# Volume per atom, effective hole mass and effective electron mass for a set of crystals of space group P3m1

The following 18 crystals of space group P3m1 were calculated with PBEsol in VASP 6.6.1, and the table gives their volume per atom, effective hole mass and effective electron mass. The mean atomic mass requires no calculation beyond the formula of each crystal.

| crystal | volume per atom (Å³) | hole mass (mₑ) | mean atomic mass (u) | electron mass (mₑ) |
|---|---|---|---|---|
| KLuZnH6 | 9.81 | 0.36 | 31.72 | 0.39 |
| YAl3In2N6 | 10.71 | 0.63 | 40.29 | 0.43 |
| TiSi4C5 | 10.84 | 0.75 | 22.03 | 1.18 |
| AlGaIn2N4 | 13.15 | 0.27 | 47.80 | 0.10 |
| Rb2KNb3O9 | 13.21 | 1.68 | 42.18 | 0.79 |
| Al4GaIn7N12 | 13.39 | 0.21 | 47.89 | 0.08 |
| ScBi3O6 | 14.14 | 0.68 | 76.79 | 0.62 |
| CaZn2CdO4 | 14.22 | 1.60 | 43.41 | 0.24 |
| NaLi5As2 | 17.25 | 0.45 | 25.94 | 0.33 |
| Mg3AsP | 20.10 | 0.23 | 35.76 | 0.32 |
| Zn5HgS6 | 20.17 | 0.50 | 59.99 | 0.15 |
| ZnHgS2 | 22.20 | 0.17 | 82.52 | 0.06 |
| Zn4Te2SeS | 24.31 | 0.22 | 78.47 | 0.10 |
| Al4SbAs3 | 24.44 | 0.26 | 56.81 | 0.14 |
| Al5In3As8 | 24.81 | 0.18 | 67.42 | 0.06 |
| Cd5HgS6 | 24.93 | 0.27 | 79.58 | 0.09 |
| ZnCd3Se4 | 26.75 | 0.17 | 89.81 | 0.06 |
| MgZnCd2Te4 | 32.49 | 0.23 | 103.11 | 0.09 |

In this table the volume per atom is largest for MgZnCd2Te4 and smallest for KLuZnH6, with values of 32.49 Å³ and 9.81 Å³. Crystals with a higher mean atomic mass tend to have a larger volume per atom as well, though not in every case. The tendency does not hold for AlGaIn2N4 compared with NaLi5As2. With a higher mean atomic mass (47.80 u, against 25.94 u for NaLi5As2), AlGaIn2N4 has a smaller volume per atom, 13.15 Å³ against 17.25 Å³. For the 3 crystals in the table that contain nitrogen, the volume per atom averages 12.42 Å³. The remaining crystals average 19.98 Å³.